For 9 crystals of four elements, the minimum direct gaps given here come from PBE0 calculations run in VASP 6.6.1. The crystal structures were relaxed beforehand with r2SCAN. Mean atomic masses are taken from the formulas, not from the calculations.

```
crystal,structure,minimum direct gap (eV),mean atomic mass (u)
BaHf2PbO6,P4/mmm,5.6,80
Cs2PtH3F3,Fmm2,5.0,58
Cs2CaV4O12,P4/mmm,4.7,37
ScGe3H3O6,R3m,4.1,28
BaSrTi2O6,Fm-3m,3.9,42
Ca2ScNbO6,P4/mmm,3.4,31
ScInAg2S4,P2/m,3.1,63
Sc2BeP2S,P-6m2,2.7,32
GeSnSeS3,Ima2,1.7,61
```

The minimum direct gap and the mean atomic mass show no clear relation in this table. Averaged over the 3 crystals that contain sulfur, the minimum direct gap is 2.5 eV, compared with 4.5 eV for the rest. Among these crystals, the largest minimum direct gap belongs to BaHf2PbO6 and the smallest minimum direct gap to GeSnSeS3.